Crystals that contain lithium: band gap, formation energy and elastic constant C13

Listed here are 6 crystals that contain lithium and their band gap, formation energy and elastic constant C13, each value calculated by SIESTA 5.4.2 with PW91.

| crystal | structure | band gap (eV) | formation energy (eV/atom) | C13 (GPa) |
|---|---|---|---|---|
| Li2TiWO6 | R3 | 3.55 | -2.56 | 21.93 |
| LiLaAg2 | P4/mmm | 0.00 | -0.13 | 38.24 |
| LiNbO3 | R3c | 3.34 | -2.68 | 58.34 |
| LiBiTe2 | R-3m | 1.08 | -0.56 | 20.10 |
| Li2MgPb | P6_3/mmc | 0.00 | -0.24 | 0.42 |
| LiZnAlF6 | P312 | 5.82 | -3.14 | 59.26 |

Formation energy tends to be lower where elastic constant C13 is higher. Compare LiLaAg2 and LiBiTe2. LiLaAg2 has a higher elastic constant C13 (38.24 GPa vs 20.10 GPa), but its formation energy is higher: -0.13 eV/atom vs -0.56 eV/atom. LiZnAlF6 has the highest elastic constant C13 at 59.26 GPa. Li2MgPb has the lowest elastic constant C13 at 0.42 GPa.

PW91 usually gives band gaps smaller than measured.